**Point defects in crystals that contain titanium: outward shift of the neighbours and gap between filled and empty levels**

Here are 13 point defects in crystals that contain titanium with their outward shift of the neighbours and gap between filled and empty levels. Every value comes from a PBEsol calculation in VASP 6.6.1.

| crystal | crystal structure | defect | mean outward shift of neighbours (Å) | gap between filled and empty levels (eV) |
|---|---|---|---|---|
| CaTi2PbO6 | Pmm2 | Ti vacancy, cell of 29 atoms | 0.27 | 1.07 |
| ZrTiPb2O6 | Pmm2 | Pb vacancy, cell of 29 atoms | 0.21 | 1.11 |
| ZrTiO4 | I-4m2 | Zr-on-Ti antisite, −1% biaxial strain in the (001) plane, cell of 30 atoms | 0.10 | 2.60 |
| HfTi3O8 | C2/m | Hf-on-Ti antisite (site 1 of 2), cell of 36 atoms | 0.08 | 2.06 |
| HfTiO4 | P2_12_12 | Hf-on-Ti antisite, cell of 24 atoms | 0.08 | 2.98 |
| Ba2TiSnO6 | Fm-3m | Sn-on-Ti antisite, cell of 40 atoms | 0.06 | 2.62 |
| TiSi5C6 | P3m1 | C vacancy (site 5 of 6), cell of 47 atoms | 0.06 | 0.00 |
| BaSr2Ti3O9 | P4/mmm | Ba-on-Sr antisite, cell of 30 atoms | 0.02 | 1.81 |
| Na2Ti3Cl8 | R3m | Na vacancy (site 1 of 2), cell of 25 atoms | 0.02 | 0.00 |
| ZrHf2TiO8 | P-42m | Zr-on-Hf antisite, cell of 24 atoms | 0.01 | 3.40 |
| HfTiSO | P3m1 | S vacancy, cell of 35 atoms | −0.04 | 0.00 |
| ZrTi3O8 | Pm | O vacancy (site 6 of 8), cell of 23 atoms | −0.12 | 0.16 |
| La2Ti2SiO9 | C2/m | O vacancy (site 1 of 7), cell of 27 atoms | −0.29 | 1.14 |

The outward shift of the neighbours spans from the O vacancy in La2Ti2SiO9, at −0.29 Å, to the Ti vacancy in CaTi2PbO6, at 0.27 Å. Knowing the outward shift of the neighbours here tells you little about the gap between filled and empty levels.